**Calculated ionisation energy and electron affinity for films that contain titanium**

For 12 films that contain titanium, the table gives the ionisation energy and electron affinity as calculated with r2SCAN+rVV10 in the unnamed code.

```
crystal	crystal structure	film	ionisation energy (eV)	electron affinity (eV)
TiGeO4(100)	Cmmm	6.4 Å	8.163	4.913
TiO2(110)	rutile	13.0 Å	7.725	5.248
ZrTi3O8(100)	Cmmm	9.9 Å	7.658	5.741
Cs2TiBr3Cl3(11-20)	R3m	3.7 Å	6.749	4.488
ZrTiO4(100)	Pmma	5.8 Å	6.699	4.057
KLaTi2O6(100)	I-42m	8.2 Å	6.436	3.716
HfTiO4(100)	C2/m	15.4 Å	6.235	3.613
MgTiO3(0001)	R-3	13.9 Å	6.006	1.978
Ti3Pb2O8(110)	C2/m	5.3 Å	5.837	2.762
KLaTiO4(100)	P4/nmm	9.5 Å	4.688	1.712
TiNiGe(110)	half-Heusler	7.9 Å	4.297	4.123
TiSi(100)	Pnma	6.5 Å	3.016	2.984
```

A higher ionisation energy mostly goes with a larger electron affinity in this table. Compare HfTiO4(100) with TiNiGe(110). The ionisation energy of HfTiO4(100) is higher (6.235 eV against 4.297 eV), while its electron affinity is smaller (3.613 eV against 4.123 eV).

Of all the crystals listed, TiGeO4(100) has the highest ionisation energy (8.163 eV) and TiSi(100) the lowest (3.016 eV). A mean ionisation energy of 6.605 eV is found for the 9 crystals that contain oxygen, and one of 4.687 eV for the others.